# Calculated formation energies of crystals of space group Pm

The following table holds calculated values of the formation energies for 13 crystals of space group Pm. The calculations were done with PBE in GPAW 26.7.0. The column with the mean atomic mass is given by the formula alone and is not a calculated result.

```
crystal,mean atomic mass (u),formation energy (eV/atom)
Ga2Hg3Pt3,165.81,-0.2003
Sn2Pb2TeSeS2,115.31,-0.4285
Sc2Sb2Te3Se3,95.31,-0.8016
Al2GaInSb4,90.69,-0.1456
Pd4SiGe3,83.96,-0.4679
TiAl2Co2W,67.26,-0.2844
CoPd3Si3Ge,66.88,-0.4808
Si2GeSn,61.88,0.0863
Ge3Sn2C3,61.42,0.7135
Ti3NiPd4Si8,53.29,-0.4408
ZnAl2FeNi2,48.76,-0.3961
LiZnAl4Fe2Ni4,43.89,-0.3593
Sc2NbVSi4,43.26,-0.6647
```

No clear tendency is found when the mean atomic mass is compared with the formation energy in this set.